We calculated the density, mean nearest-neighbour distance and minimum direct gap of 7 crystals of space group R3m with rev-vdW-DF2, using VASP 6.6.1. The table collects the results. Mean atomic mass is given for reference. It is determined by the formula, not computed.

```
crystal,density (g/cm³),mean nearest-neighbour distance (Å),minimum direct gap (eV),mean atomic mass (u)
AlBN2,3.30,1.65,4.005,16.45
TiPbSeC,5.84,2.16,0.770,86.51
Mg3HgTe4,4.74,2.81,0.641,97.99
PtSi4SnC4,6.36,1.97,0.556,47.42
Bi2Te2Se,7.65,3.04,0.374,150.43
GeSb2Te3S,6.01,2.90,0.322,104.43
GeSb2Te4,6.29,2.99,0.251,118.08
```

Crystals with a larger minimum direct gap mostly have a lower mean atomic mass. Compare TiPbSeC and PtSi4SnC4. The minimum direct gap of TiPbSeC is larger, 0.770 eV against 0.556 eV, but its mean atomic mass is higher: 86.51 u against 47.42 u. The 4 crystals that contain tellurium have a mean minimum direct gap of 0.397 eV. The others average 1.777 eV. The minimum direct gap ranges from 0.251 eV for GeSb2Te4 up to 4.005 eV for AlBN2.